**Calculated net spin moment per atom and volume per atom of crystals of space group I4mm that contain oxygen**

The table lists net spin moment per atom and volume per atom for 10 crystals of space group I4mm that contain oxygen, calculated with PBE+U in VASP 6.6.1. The mean atomic mass is not a calculated result. It follows from the chemical formula.

```
crystal	net moment per atom (μB)	mean atomic mass (u)	volume per atom (Å³)
Sr3VSnO7	0.000	45.38	13.96
Ca3VRuO7	0.000	32.02	12.20
VTl6O5	0.000	113.10	27.38
Ba3VFeO7	0.000	52.56	14.67
Sr3TaCrO7	0.000	50.65	13.91
Sr3VNiO7	0.079	40.37	12.98
Cs2V4MnO13	0.150	36.63	19.59
Li6MnO5	0.250	14.71	8.72
Sr3MnIrO7	0.315	51.83	13.26
Ba3MnRuO7	0.531	56.67	14.67
```

Among the 4 crystals that contain manganese, the net spin moment per atom averages 0.311 μB. The other crystals average 0.013 μB. A relation between volume per atom and net spin moment per atom cannot be made out from these values.